A look at films that contain iron through their density of states near the Fermi level, net spin moment per atom and work function

For 17 films that contain iron, we calculated the density of states near the Fermi level, net spin moment per atom and work function with PBE, using GPAW. The results are collected in the table that follows. The crystal structures used here had been relaxed beforehand with a different method, PBEsol.

| crystal | crystal structure | film | DOS within 0.2 eV of the Fermi level (states/eV per atom) | net moment per atom (μB) | work function (eV) |
|---|---|---|---|---|---|
| NbZn2Fe(110) | P4/mmm | 7.7 Å | 0.643 | 0.605 | 4.186 |
| Fe2Co3Si4(111) | – | 9 Å, Fe at the surface | 0.366 | 0.697 | 4.016 |
| FeCo4(001) | C2/m | 5.3 Å | 1.151 | 1.908 | 3.522 |
| FeGe(001) | P2_13 | 9.2 Å | 0.955 | 0.698 | 4.379 |
| Fe3B10P2(010) | – | 8 Å, P at the surface | 0.363 | 0.124 | 5.170 |
| MgFeCuMo(110) | P4mm | 7.5 Å | 0.755 | 0.646 | 3.953 |
| Fe3Co(010) | Cmmm | 7.9 Å | 0.965 | 2.354 | 4.107 |
| Fe6AuPt(111) | – | 8 Å, Au at the surface | 1.092 | 2.054 | 4.937 |
| Fe3Pt(111) | – | 8 Å, Pt at the surface | 1.204 | 2.141 | 4.912 |
| Fe2TeSe(11-20) | P-6m2 | 3.9 Å | 1.471 | 0.763 | 4.154 |
| FePd3(111) | Cu3Au type | 8.8 Å | 0.793 | 1.042 | 4.966 |
| FeRh(110) | – | 8 Å, Fe at the surface | 0.835 | 2.073 | 4.794 |
| Fe3Ni5Pt2(101) | – | 10 Å, Pt at the surface | 0.826 | 1.153 | 5.231 |
| MnAl2FeSn2(001) | P-4m2 | 6.0 Å | 0.796 | 0.496 | 4.515 |
| LaFe2BiP(101) | – | 7 Å, Bi at the surface | 0.633 | 0.689 | 4.267 |
| FePt(110) | P4/mmm | 9.5 Å | 0.895 | 1.696 | 4.929 |
| FePd(11-20) | R-3m | 5.3 Å | 0.807 | 1.639 | 4.429 |

Of all the crystals in the table, Fe3Co(010) has the largest net spin moment per atom, at 2.354 μB, and Fe3B10P2(010) has the smallest, at 0.124 μB. There is a general tendency in the table for a larger net spin moment per atom to go along with a higher density of states near the Fermi level. One exception is FeRh(110). Its net spin moment per atom of 2.073 μB is larger than the 0.763 μB of Fe2TeSe(11-20), but its density of states near the Fermi level, at 0.835 states/eV per atom, is lower than that of Fe2TeSe(11-20), at 1.471 states/eV per atom. Although Fe2Co3Si4(111) and FeGe(001) share almost the same net spin moment per atom, 0.697 μB and 0.698 μB, the density of states near the Fermi level of Fe2Co3Si4(111) is 0.366 states/eV per atom and that of FeGe(001) is 0.955 states/eV per atom. The 4 crystals that contain platinum have a mean net spin moment per atom of 1.761 μB, while the rest average 1.056 μB.